### Table of effective hole mass and effective electron mass for crystals of space group P3m1

Effective hole mass and effective electron mass of 6 crystals of space group P3m1, from r2SCAN+rVV10 calculations in VASP. Structures were relaxed beforehand with rVV10. Mean atomic mass follows from the formula, not from the calculations.

```
crystal,hole mass (mₑ),electron mass (mₑ),mean atomic mass (u)
ScGe2SbTe5,0.119,0.397,106
InGeSb3S7,0.693,0.245,65
GeBi3SbS7,0.410,0.244,87
GeBiSb3S7,0.383,0.225,73
GeBi3SbSe7,0.173,0.152,115
GeBiSb3Te7,0.058,0.131,128
```

InGeSb3S7 has the largest effective hole mass (0.693 mₑ), and GeBiSb3Te7 has the smallest effective hole mass (0.058 mₑ). Mostly, a crystal with a larger effective hole mass has a lower mean atomic mass. GeBi3SbS7 and GeBiSb3S7 go against this. GeBi3SbS7 has the larger effective hole mass (0.410 mₑ against 0.383 mₑ) but a higher mean atomic mass (87 u against 73 u). The 3 crystals that contain sulfur have a mean effective hole mass of 0.495 mₑ, the others 0.117 mₑ.